Consider the 15 point defects in crystals that contain zirconium in the table below, whose maximum atomic spin moment and gap between filled and empty levels have been obtained from HSE06 calculations run in VASP 6.6.1. We start from structures that had already been relaxed with PBEsol.

| crystal | crystal structure | defect | max. spin moment of an atom (μB) | gap between filled and empty levels (eV) |
|---|---|---|---|---|
| Zr2HfTiO8 | C222 | 25% V | 0.982 | 3.15 |
| BaZrO3 | cubic perovskite | V-doped, cell of 40 atoms | 0.975 | 2.91 |
| ZrHfTi2O8 | Pm | Ti vacancy (site 1 of 2), cell of 23 atoms | 0.902 | 1.99 |
| ZrO2 | P4_2/nmc | 12.5% Ta | 0.728 | 0.89 |
| ZrHfSi2O8 | I-4 | Si vacancy (site 2 of 2), cell of 23 atoms | 0.693 | 2.62 |
| ZrHfO4 | P-4m2 | Hf vacancy, cell of 23 atoms | 0.689 | 2.06 |
| ZrTiPb2O6 | I4mm | Br-doped, cell of 30 atoms | 0.647 | 0.00 |
| Zr3Se2S4 | – | Zr vacancy (site 2 of 2), sheet, cell of 26 atoms | 0.498 | 0.00 |
| ZrS2 | – | Zr vacancy, sheet, cell of 35 atoms | 0.368 | 2.01 |
| ZrSiC2 | P3m1 | B-doped, cell of 48 atoms | 0.232 | 0.00 |
| ZrHfGe2O8 | I-4 | P-doped, cell of 24 atoms | 0.124 | 1.03 |
| Zr3Si3N8 | R3 | N vacancy (next to 3 Si), cell of 27 atoms | 0.080 | 0.00 |
| ZrHf3O8 | P-42m | Sc-doped, cell of 24 atoms | 0.078 | 0.00 |
| Ba2ZrTiO6 | P4mm | O vacancy (next to 2 Zr), cell of 29 atoms | 0.002 | 0.29 |
| ZrTi2Pb3O9 | P4mm | Pb vacancy (site 3 of 3), cell of 29 atoms | 0.000 | 0.00 |

If we order the crystals by maximum atomic spin moment, the gap between filled and empty levels mostly increases along the list, so a larger maximum atomic spin moment tends to come with a larger gap between filled and empty levels. One exception is Br-doped ZrTiPb2O6 compared with P-doped ZrHfGe2O8. Its maximum atomic spin moment of 0.647 μB exceeds the 0.124 μB of P-doped ZrHfGe2O8, while its gap between filled and empty levels of 0.00 eV is smaller than the 1.03 eV of P-doped ZrHfGe2O8. The same kind of reversal occurs for the Zr vacancy in Zr3Se2S4 relative to the O vacancy in Ba2ZrTiO6. Here the Zr vacancy in Zr3Se2S4 is the crystal with the larger maximum atomic spin moment, 0.498 μB as opposed to 0.002 μB, while its gap between filled and empty levels turns out to be smaller than that of the O vacancy in Ba2ZrTiO6 (0.00 eV against 0.29 eV).